This table covers electron affinity and minimum direct gap for 6 sheets that contain sulfur. The numbers come from calculations. They were run in GPAW with PW91. Before these calculations, the structures were relaxed. The method for that step was PBE+D3(BJ).

```
crystal,form,electron affinity (eV),minimum direct gap (eV)
WMo2S6,single layer,4.14,1.800
Hf3TiSe7S,2 layers,5.31,0.277
ZrHf3Se7S,2 layers,5.23,0.336
ZrSnS4,single layer,6.36,0.784
TiSeS,single layer,5.73,0.868
Hf2SnS6,2 layers,5.66,1.486
```

WMo2S6 has the largest minimum direct gap in the table, at 1.800 eV. Hf3TiSe7S has the smallest, at 0.277 eV. In this set, the electron affinity does not follow the minimum direct gap in any clear way. Split the table into two groups. The 3 crystals that contain selenium have a mean minimum direct gap of 0.494 eV. The rest average 1.357 eV.